The table lists mean nearest-neighbour distance and surface energy for 11 films with (001) faces that contain silicon, calculated with r2SCAN in the unnamed plane-wave code.

```json
[
  {"crystal": "Si2C(001)", "crystal structure": "Fd-3m", "film": "10.1 Å", "mean nearest-neighbour distance (Å)": 1.98, "surface energy (J/m²)": 0.574},
  {"crystal": "CoNiSiGe(001)", "crystal structure": "P2_1/m", "film": "11.7 Å", "mean nearest-neighbour distance (Å)": 2.27, "surface energy (J/m²)": 1.792},
  {"crystal": "BaPt4Si4(001)", "crystal structure": "I4/m", "film": "9.2 Å", "mean nearest-neighbour distance (Å)": 2.48, "surface energy (J/m²)": 1.088},
  {"crystal": "Sr3SiO(001)", "crystal structure": "Pnma", "film": "7.0 Å", "mean nearest-neighbour distance (Å)": 2.60, "surface energy (J/m²)": 0.603},
  {"crystal": "ZrSi2(001)", "crystal structure": "Cmcm", "film": "9.2 Å", "mean nearest-neighbour distance (Å)": 2.53, "surface energy (J/m²)": 1.582},
  {"crystal": "BaSi2(001)", "crystal structure": "P4_332", "film": "5.0 Å", "mean nearest-neighbour distance (Å)": 2.63, "surface energy (J/m²)": 0.740},
  {"crystal": "Ta2NbSi2Ge4(001)", "crystal structure": "C222", "film": "13.4 Å", "mean nearest-neighbour distance (Å)": 2.62, "surface energy (J/m²)": 1.941},
  {"crystal": "Mg2ZnSi2(001)", "crystal structure": "P2/c", "film": "13.3 Å", "mean nearest-neighbour distance (Å)": 2.56, "surface energy (J/m²)": 0.770},
  {"crystal": "KAgSiO3(001)", "crystal structure": "C2/c", "film": "5.0 Å", "mean nearest-neighbour distance (Å)": 1.85, "surface energy (J/m²)": 0.091},
  {"crystal": "WMo2Si6(001)", "crystal structure": "C222", "film": "13.2 Å", "mean nearest-neighbour distance (Å)": 2.51, "surface energy (J/m²)": 2.056},
  {"crystal": "TiSiGe(001)", "crystal structure": "P2/c", "film": "6.0 Å", "mean nearest-neighbour distance (Å)": 2.49, "surface energy (J/m²)": 1.692}
]
```

Of all entries, BaSi2(001) has the largest mean nearest-neighbour distance at 2.63 Å, while KAgSiO3(001) has the smallest at 1.85 Å. This table shows no consistent relation between the surface energy and the mean nearest-neighbour distance.